**The work function, maximum atomic spin moment and density of states near the Fermi level of films with (110) faces**

Here we look at 10 films with (110) faces. For each one, the table gives the work function, maximum atomic spin moment and density of states near the Fermi level as calculated with PBEsol using VASP 6.6.1.

| crystal | crystal structure | film | work function (eV) | max. spin moment of an atom (μB) | DOS within 0.2 eV of the Fermi level (states/eV per atom) |
|---|---|---|---|---|---|
| FeNi2Pt(110) | Imma | 6.3 Å | 5.3 | 3.029 | 1.0 |
| TiMnRh2(110) | – | 8 Å, Ti at the surface | 4.6 | 3.469 | 0.7 |
| Co2Pd(110) | – | 7 Å, Pd at the surface | 4.9 | 1.902 | 1.1 |
| Fe5CoNi4(110) | P2/m | 6.4 Å | 4.6 | 2.924 | 1.0 |
| Cr3Te4(110) | C2/m | 7.5 Å | 4.7 | 3.365 | 0.4 |
| Ni(110) | fcc | 8.6 Å | 4.7 | 0.748 | 1.8 |
| TiAu(110) | Pmma | 6.1 Å | 4.1 | 0.900 | 1.1 |
| Mn2NiPd(110) | – | 8 Å, Mn at the surface | 4.6 | 3.857 | 0.6 |
| Fe2CoNi2(110) | I4mm | 6.9 Å | 4.7 | 2.918 | 1.1 |
| MnGa(110) | P4/mmm | 9.4 Å | 4.6 | 3.047 | 0.7 |

A quick scan shows that the maximum atomic spin moment ranges from 0.748 μB for Ni(110) up to 3.857 μB for Mn2NiPd(110). Next, compare maximum atomic spin moment and density of states near the Fermi level. In this table, a larger maximum atomic spin moment usually goes along with a lower density of states near the Fermi level. Looking closely, TiMnRh2(110) and Cr3Te4(110) do not fit the pattern. The maximum atomic spin moment is 3.469 μB for TiMnRh2(110) and 3.365 μB for Cr3Te4(110), while the density of states near the Fermi level is 0.7 states/eV per atom for TiMnRh2(110) and 0.4 states/eV per atom for Cr3Te4(110), so the density of states near the Fermi level of TiMnRh2(110) is higher. Splitting the table into two groups helps. Those that contain manganese, 3 crystals in all, average 3.458 μB in maximum atomic spin moment, compared with 2.255 μB for the rest.